## Table: band gap and volume per atom for crystals that contain sulfur

For 10 crystals that contain sulfur I calculated the band gap and volume per atom with PBE, using SIESTA 5.4.2, and the following table sets out the results.

```
crystal	structure	band gap (eV)	volume per atom (Å³)
Cd2SeS	Cm	0.9	27.5
Mg5Zn3TeSeS6	Cm	1.4	24.1
Na3NbS4	I-43m	1.8	23.3
PtTeS	P3m1	0.0	21.8
AlGaIn2SeS5	P1	0.3	21.5
Na3LiZn2S4	Imm2	1.6	20.8
Sr2PtS2O2	Imm2	0.0	19.4
TiMoS4	Cmmm	0.0	19.3
Li2ZrNiS4	P2/m	0.0	17.4
CaCoSO	Cmcm	0.0	15.6
```

On the whole, crystals with a larger volume per atom also have a larger band gap, though the rule is not strict. I would point to Cd2SeS and Na3NbS4 as a case that goes against this. Although Cd2SeS has the larger volume per atom (27.5 Å³, compared with 23.3 Å³), its band gap (0.9 eV) is smaller than that of Na3NbS4 (1.8 eV).

Calculations with PBE usually underestimate band gaps compared with measurement. Volumes calculated with PBE are usually slightly larger than measured, so the densities end up slightly too low.